Listed below are 12 point defects in crystals that contain aluminium. For each, the maximum atomic spin moment and defect formation energy were calculated with PBEsol, using Quantum ESPRESSO 7.5.

\begin{tabular}{lrrrr}
\hline
crystal & crystal structure & defect & max. spin moment of an atom (μB) & defect formation energy (eV) \\
\hline
AlGaO3 & R32 & Al vacancy, cell of 39 atoms & 0.3 & 12.196 \\
Al3GaO6 & R3 & Al vacancy (site 1 of 3), cell of 39 atoms & 0.3 & 12.193 \\
LiAlO2 & R-3m & Al vacancy, cell of 27 atoms & 0.3 & 11.780 \\
Sc3AlIn3N7 & Cm & Sc vacancy (site 2 of 3), cell of 27 atoms & 0.3 & 9.052 \\
Al2GaInN4 & Pm & Al vacancy (site 1 of 2), cell of 31 atoms & 0.5 & 8.997 \\
La3Al3N2O6 & Cm & Al vacancy (4-fold site), cell of 27 atoms & 0.8 & 8.455 \\
AlIn5N6 & P3m1 & In vacancy (site 3 of 5), cell of 35 atoms & 0.5 & 6.335 \\
AlGaIn2N4 & I-4 & In vacancy (site 1 of 2), +1.5\% biaxial strain in the (001) plane, cell of 31 atoms & 0.2 & 5.740 \\
GaAlP2 & P-4m2 & P interstitial, cell of 33 atoms & 0.1 & 3.047 \\
VAlFe2 & Heusler & V-on-Fe antisite, cell of 32 atoms & 1.2 & 1.373 \\
Al2PN & P3m1 & P vacancy, −2\% biaxial strain in the (0001) plane, cell of 35 atoms & 0.1 & 0.669 \\
VAlFeCo & F-43m & Co-on-Fe antisite, cell of 32 atoms & 0.9 & 0.026 \\
\hline
\end{tabular}

No clear link between the maximum atomic spin moment and the defect formation energy appears in these data. For the 4 crystals that contain oxygen, the defect formation energy averages 11.156 eV. For all others it averages 4.405 eV. The Al vacancy in AlGaO3 has the highest defect formation energy, with 12.196 eV. The Co-on-Fe antisite in VAlFeCo has the lowest, with 0.026 eV. Defect energies are given for neutral defects. The reference for exchanged atoms is the pure elements.